**A table of density, volume per atom and lattice parameter c for crystals of space group P-3m1 that contain oxygen**

This table gathers calculated values of density, volume per atom and lattice parameter c for 6 crystals of space group P-3m1 that contain oxygen. The calculations used PW91 and were run in VASP.

```json
[
  {"crystal": "Ba3ZrTi2O9", "density (g/cm³)": 5.98, "volume per atom (Å³)": 13.751, "c (Å)": 7.1015},
  {"crystal": "Ba3ZrSn2O9", "density (g/cm³)": 6.61, "volume per atom (Å³)": 14.812, "c (Å)": 7.2751},
  {"crystal": "Ba3ZrHf2O9", "density (g/cm³)": 7.44, "volume per atom (Å³)": 14.937, "c (Å)": 7.2944},
  {"crystal": "Ba3SrTa2O9", "density (g/cm³)": 6.96, "volume per atom (Å³)": 16.001, "c (Å)": 7.7233},
  {"crystal": "Ba3ZrPb2O9", "density (g/cm³)": 7.32, "volume per atom (Å³)": 16.051, "c (Å)": 7.4736},
  {"crystal": "Ba3SrNb2O9", "density (g/cm³)": 5.71, "volume per atom (Å³)": 16.078, "c (Å)": 7.7902}
]
```

At the two ends of the lattice parameter c range sit Ba3SrNb2O9, with 7.7902 Å, and Ba3ZrTi2O9, with 7.1015 Å. The volume per atom and the lattice parameter c broadly rise together: where the volume per atom is larger, the lattice parameter c is mostly larger. An exception appears for Ba3ZrPb2O9 and Ba3SrTa2O9, where Ba3ZrPb2O9 has the larger volume per atom (16.051 Å³ against 16.001 Å³) but a smaller lattice parameter c (7.4736 Å against 7.7233 Å). The densities here may be slightly too low, since PW91 usually gives volumes slightly larger than measured.